This table holds calculated minimum direct gaps for 7 crystals of three elements. The calculations used G0W0@PBE and were run in VASP. Before these calculations, I relaxed the crystal structures with PBEsol. Unlike the other columns, the mean atomic mass follows from the formula alone and needs no calculation.

```
crystal,structure,minimum direct gap (eV),mean atomic mass (u)
Ti2SnO6,C222,5.709,34.5
LiTaO3,P4/mbm,3.946,47.2
Na2PtCl6,Fm-3m,3.755,50.4
Al2GaAs3,I-4m2,2.086,58.1
HfNiGe,half-Heusler,1.956,103.3
BaAg2S2,P-3m1,1.613,83.4
Al4Sb3P,P-4m2,1.375,63.0
```

In this set, Ti2SnO6 has the largest minimum direct gap and Al4Sb3P the smallest minimum direct gap, with values of 5.709 eV and 1.375 eV. Crystals with a higher mean atomic mass mostly have a smaller minimum direct gap. The tendency does not hold for HfNiGe and Al4Sb3P. With 103.3 u against 63.0 u, HfNiGe has the higher mean atomic mass, but its minimum direct gap, 1.956 eV, is larger than that of Al4Sb3P, 1.375 eV.